Single layers: work function and net spin moment per atom

This brief covers 7 single layers. Their work function and net spin moment per atom, as listed in the table, were calculated with PBE in GPAW. The geometries were not optimised in these runs but taken from relaxations performed with PBEsol.

| crystal | work function (eV) | net moment per atom (μB) |
|---|---|---|
| VSbTe4 | 4.9 | 0.18 |
| VWSe4 | 5.2 | 0.07 |
| VSnSe3S | 5.4 | 0.12 |
| Zr2VWSe8 | 5.0 | 0.10 |
| VSbTe2Se2 | 5.0 | 0.19 |
| Hf3VS8 | 5.9 | 0.08 |
| FeRuTeC | 4.1 | 0.35 |

The table shows work function and net spin moment per atom moving in opposite directions: where the work function is larger, the net spin moment per atom is mostly smaller. The tendency does not hold for VSnSe3S and VWSe4. Although VSnSe3S has a larger work function (5.4 eV, against 5.2 eV for VWSe4), its net spin moment per atom of 0.12 μB is larger than the 0.07 μB of VWSe4. The 3 crystals that contain tellurium have a mean net spin moment per atom of 0.24 μB, compared with 0.09 μB for the rest.